We calculated the formation energy and lattice parameter a of 6 crystals of space group R3c with TPSS, using VASP, and collected the results in this table.

| crystal | formation energy (eV/atom) | a (Å) |
|---|---|---|
| ZnSnO3 | -1.6428 | 5.313 |
| HfZnO3 | -2.6829 | 5.305 |
| MgHfO3 | -3.2678 | 5.282 |
| MgTiO3 | -3.0117 | 5.101 |
| ZnGeO3 | -1.5544 | 5.082 |
| MgSiO3 | -2.7363 | 4.860 |

The formation energy doesn't follow the lattice parameter a in any obvious pattern across this table.